A table of ionisation energy, mean nearest-neighbour distance, electron affinity and surface energy for films with (11-20) faces

The table lists the ionisation energy, mean nearest-neighbour distance, electron affinity and surface energy of 11 films with (11-20) faces, calculated with LDA in SIESTA 5.4.2.

```
crystal         crystal structure    film  ionisation energy (eV)  mean nearest-neighbour distance (Å)  electron affinity (eV)  surface energy (J/m²)
ZnSiN2(11-20)                P3m1   4.6 Å                    5.77                                1.746                     4.5                  1.918
Si3C(11-20)                  P3m1   6.7 Å                    4.75                                1.975                     4.6                  0.967
ScN(11-20)               P6_3/mmc   5.5 Å                    3.18                                2.044                     2.2                  1.778
BaHfO2(11-20)                 R3m   5.5 Å                    1.86                                2.079                     1.8                  0.471
GeSn2C(11-20)                P3m1   7.9 Å                    4.64                                2.269                     4.3                  0.602
Li2S(11-20)              P6_3/mmc   7.8 Å                    5.09                                2.296                     1.8                  0.684
MgCdTeS(11-20)                R3m   8.6 Å                    5.86                                2.506                     3.9                  0.431
InAs(11-20)              wurtzite  10.7 Å                    5.13                                2.610                     4.2                  0.604
GeTe(11-20)                   R3m   8.4 Å                    4.87                                2.787                     4.2                  0.416
InSb(11-20)              wurtzite   9.2 Å                    4.86                                2.790                     3.8                  0.479
Bi(11-20)                    R-3m   6.8 Å                    4.52                                2.933                     4.4                  0.584
```

No clear connection between the ionisation energy and the electron affinity can be seen in this table. MgCdTeS(11-20) has the highest ionisation energy in the table, 5.86 eV, and BaHfO2(11-20) has the lowest, 1.86 eV. Li2S(11-20) and InAs(11-20) have nearly the same ionisation energy (5.09 eV and 5.13 eV) but clearly different electron affinities (1.8 eV and 4.2 eV).